# Elastic constant C12 and Young's modulus: crystals of two elements

Here are 10 crystals of two elements. The elastic constant C12 and Young's modulus in each row come from PET-OMat-S+D3(BJ) calculations run in UPET.

```
crystal    structure  C12 (GPa)  Young's modulus (GPa)
AsF5            I4/m          8                   31.7
GaAs            Pa-3         38                   97.6
AlSb     zinc blende         41                   72.0
AlAs            Pa-3         46                   97.5
ZnS      zinc blende         63                   86.8
AlP      zinc blende         67                  121.1
Sn3N4           P31c         79                  110.9
Gd2O3          P-3m1        143                  120.5
TiC      zinc blende        143                  134.8
Ge3N4         P6_3/m        147                  205.7
```

The elastic constant C12 ranges from 8 GPa for AsF5 up to 147 GPa for Ge3N4. Crystals with a higher elastic constant C12 mostly have a higher Young's modulus too. ZnS and GaAs go against this. ZnS has the higher elastic constant C12, 63 GPa to 38 GPa, while its Young's modulus of 86.8 GPa is lower than the 97.6 GPa of GaAs.